Crystals of three elements: density and refractive index

I ran 6 crystals of three elements through the unnamed plane-wave code at the r2SCAN level. The table gives their density and refractive index.

<table>
<tr><th>crystal</th><th>density (g/cm³)</th><th>long-wavelength refractive index</th></tr>
<tr><td>LiH2N (Fddd)</td><td>1.213</td><td>1.6</td></tr>
<tr><td>Ca2MgO3 (P-3m1)</td><td>3.445</td><td>1.9</td></tr>
<tr><td>HfTiO4 (I-4m2)</td><td>6.325</td><td>2.2</td></tr>
<tr><td>PbZrO3 (R3m)</td><td>7.806</td><td>2.3</td></tr>
<tr><td>SrCa2As2 (P-3m1)</td><td>3.447</td><td>2.5</td></tr>
<tr><td>Si2PbN4 (I-42d)</td><td>6.459</td><td>2.6</td></tr>
</table>

Crystals with a higher refractive index mostly have a higher density as well. It's a tendency, not a rule. SrCa2As2 and HfTiO4 go against this. SrCa2As2 has the higher refractive index of the two (2.5 against 2.2), but its density is lower: 3.447 g/cm³ against 6.325 g/cm³.